Listed here are 16 films with (110) faces with their mean nearest-neighbour distance, work function and surface energy, as calculated with r2SCAN in VASP.

| crystal | crystal structure | film | mean nearest-neighbour distance (Å) | work function (eV) | surface energy (J/m²) |
|---|---|---|---|---|---|
| LaTe(110) | rock salt | 9.0 Å | 3.18 | 2.8 | 0.77 |
| WB(110) | I4_1/amd | 5.5 Å | 2.07 | 4.7 | 2.64 |
| NbO(110) | Pm-3m | 6.9 Å | 1.99 | 2.9 | 2.72 |
| Ta(110) | bcc | 11.6 Å | 2.79 | 4.8 | 2.54 |
| FeSi2(110) | fluorite | 3.8 Å | 2.26 | 4.7 | 1.58 |
| Ta2W2Mo3(110) | C2/m | 4.4 Å | 2.52 | 4.4 | 3.25 |
| Al2Pt(110) | antifluorite | 12.5 Å | 2.52 | 4.6 | 1.50 |
| PdPt(110) | P4/mmm | 5.8 Å | 2.72 | 5.4 | 1.92 |
| CoNiSiGe(110) | Pmm2 | 8.9 Å | 2.32 | 4.8 | 1.09 |
| Cu2AgPt(110) | Pmm2 | 4.4 Å | 2.59 | 5.0 | 1.35 |
| Ta3Ru(110) | P4/mmm | 4.5 Å | 2.60 | 4.4 | 2.78 |
| AuSn(110) | P4/mmm | 4.9 Å | 2.91 | 4.4 | 0.39 |
| ZrHfSi2(110) | P4/mmm | 13.3 Å | 2.65 | 4.6 | 1.11 |
| LuAu(110) | CsCl type | 14.8 Å | 2.96 | 3.6 | 1.17 |
| Mo(110) | bcc | 19.9 Å | 2.70 | 4.6 | 2.96 |
| NbAs2(110) | C2/m | 9.3 Å | 2.59 | 5.1 | 1.38 |

I find the largest work function for PdPt(110) and the smallest for LaTe(110), at 5.4 eV and 2.8 eV respectively. Knowing the mean nearest-neighbour distance of a crystal in this table tells little about its work function. Taking only the 3 crystals that contain platinum, I get a mean work function of 5.0 eV. For the rest the mean is 4.3 eV.